**Calculated defect formation energy, outward shift of the neighbours and maximum shift of a host atom, arsenic vacancies in crystals that contain arsenic**

We calculate defect formation energy, outward shift of the neighbours and maximum shift of a host atom for 9 arsenic vacancies in crystals that contain arsenic with PET-MAD-S 1.6, running UPET, and list the results below.

| crystal | crystal structure | defect | defect formation energy (eV) | mean outward shift of neighbours (Å) | max. shift of a host atom (Å) |
|---|---|---|---|---|---|
| Ga2SbAs | P3m1 | As vacancy, cell of 35 atoms | 2.94 | −0.677 | 2.7 |
| Al2GaAs3 | P3m1 | As vacancy (next to 1 Al and 3 Ga), cell of 23 atoms | 3.67 | −0.138 | 0.6 |
| GaAlAs2 | C222 | As vacancy (site 2 of 2), cell of 23 atoms | 3.95 | −0.027 | 0.6 |
| GaAs | I-4m2 | As vacancy, +1% biaxial strain in the (001) plane, cell of 31 atoms | 3.55 | 0.038 | 0.5 |
| ScIrAs | P-62m | As vacancy (next to 6 Ir and 3 Sc), cell of 26 atoms | 0.45 | −0.160 | 0.5 |
| CuAsS | Pnma | As vacancy, cell of 23 atoms | 1.54 | −0.018 | 0.5 |
| RuAsP | Pmn2_1 | As vacancy, cell of 23 atoms | 2.49 | 0.135 | 0.3 |
| ZrAs2 | Pnma | As vacancy (7-fold site), cell of 23 atoms | 2.33 | 0.021 | 0.2 |
| Sr2AsF | P4/mmm | As vacancy, −3% biaxial strain in the (001) plane, cell of 31 atoms | 4.81 | 0.033 | 0.1 |

The maximum shift of a host atom and the outward shift of the neighbours tend to move in opposite directions: a larger maximum shift of a host atom usually comes with a smaller outward shift of the neighbours. The As vacancy in GaAlAs2 and the As vacancy in ScIrAs do not fit the tendency. With the larger maximum shift of a host atom (0.6 Å against 0.5 Å), the As vacancy in GaAlAs2 still has the larger outward shift of the neighbours (−0.027 Å against −0.160 Å).

The defects are neutral, and their energies refer to atoms exchanged with the pure elements.